The maximum atomic spin moment and gap between filled and empty levels below were calculated for 8 point defects in crystals that contain bromine with PBE, using VASP 6.6.1. The structures were relaxed beforehand with PBEsol, a different method.

| crystal | crystal structure | defect | max. spin moment of an atom (μB) | gap between filled and empty levels (eV) |
|---|---|---|---|---|
| Ba2BrClF2 | P4mm | Se-doped, cell of 24 atoms | 0.5 | 0.309 |
| Cs6BrCl5 | Cmmm | 10% Se | 0.5 | 0.000 |
| CsBrF4 | Immm | F vacancy (site 1 of 3), cell of 23 atoms | 0.4 | 1.024 |
| Cs3RbI2Br2 | R-3m | I vacancy, cell of 31 atoms | 0.0 | 0.000 |
| PbBrF | P4/nmm | S-doped, cell of 24 atoms | 0.5 | 0.320 |
| BaSrBrN | R3m | C-doped, cell of 28 atoms | 0.3 | 0.308 |
| Rb2IBr | P4/mmm | S-doped, cell of 32 atoms | 0.5 | 0.000 |
| Ba2CuBrO2 | R-3m | Ba vacancy, cell of 23 atoms | 0.3 | 0.114 |

The 3 crystals that contain fluorine have a mean gap between filled and empty levels of 0.551 eV, the others one of 0.084 eV. In this table, gap between filled and empty levels and maximum atomic spin moment show no clear relation.